# Calculated density of states near the Fermi level, volume per atom and formation energy for crystals of two elements

The table lists density of states near the Fermi level, volume per atom and formation energy for 12 crystals of two elements, calculated with r2SCAN+rVV10 in VASP 6.6.1. The mean atomic mass needs no calculation, since the formula already fixes it.

| crystal | DOS within 0.2 eV of the Fermi level (states/eV per atom) | volume per atom (Å³) | mean atomic mass (u) | formation energy (eV/atom) |
|---|---|---|---|---|
| SnO (P4/nmm) | 0.03 | 17.16 | 67 | -1.45 |
| CrSe2 (CdI2 type) | 0.49 | 20.26 | 70 | -0.64 |
| CuO (P4/nmm) | 0.45 | 11.37 | 40 | -0.59 |
| TaPd2 (Immm) | 0.56 | 15.48 | 131 | -0.47 |
| Pt3Te4 (R-3m) | 0.31 | 23.80 | 157 | -0.42 |
| LiB (P6_3/mmc) | 0.14 | 10.81 | 9 | -0.22 |
| V3Sb2 (R-3m) | 0.80 | 17.65 | 79 | -0.21 |
| Nb2W (I4/mmm) | 0.95 | 17.11 | 123 | -0.03 |
| NiMo3 (Pm-3n) | 1.04 | 14.28 | 87 | 0.07 |
| Mo3C2 (P4/mbm) | 0.61 | 10.96 | 62 | 0.23 |
| MgB (P6_3/mmc) | 0.22 | 13.11 | 18 | 0.25 |
| HS (rock salt) | 0.44 | 9.59 | 17 | 1.19 |

For the volume per atom, the two ends of the table are HS at 9.59 Å³ and Pt3Te4 at 23.80 Å³. In most pairs, the crystal with the higher mean atomic mass also has the larger volume per atom. Compare TaPd2 with CrSe2. With 131 u, TaPd2 has a higher mean atomic mass than CrSe2 (70 u), and still its volume per atom of 15.48 Å³ is smaller than that of CrSe2, which is 20.26 Å³.